## Crystals that contain bromine: maximum lasting d-shell moment and band gap

Using w2dynamics 1.1.5 on the bands of Quantum ESPRESSO 7.5 with PBEsol+DMFT, we calculated the maximum lasting d-shell moment and band gap for 8 crystals that contain bromine. The table shows what came out. We took the crystal structures as relaxed beforehand with r2SCAN. The calculations assume a paramagnet at 600 K.

```
crystal        structure  max. lasting moment of a d shell (μB)  band gap (eV)
SrNiBr6             R-3m                                    0.0           0.00
HfTiBr6            Fm-3m                                    1.9           0.93
TiSnBr6            Fm-3m                                    0.0           1.27
TiZnBr6              R-3                                    0.0           1.44
Ba2Fe2Se2Br2O     I4/mmm                                    3.9           1.63
CrBr2             rutile                                    4.0           1.76
Ca2Fe2BrClO4          Cm                                    4.7           4.08
CaFeBrO2            C2/m                                    4.7           4.12
```

If we split the table, the 3 crystals that contain oxygen come to a mean maximum lasting d-shell moment of 4.4 μB, compared with 1.2 μB for the others. The maximum lasting d-shell moment and the band gap mostly rise together here. The tendency does not hold everywhere. Compare HfTiBr6 and TiZnBr6: the maximum lasting d-shell moment is 1.9 μB for HfTiBr6 and 0.0 μB for TiZnBr6, while the band gap is 0.93 eV for HfTiBr6 and 1.44 eV for TiZnBr6, so the band gap of HfTiBr6 is smaller.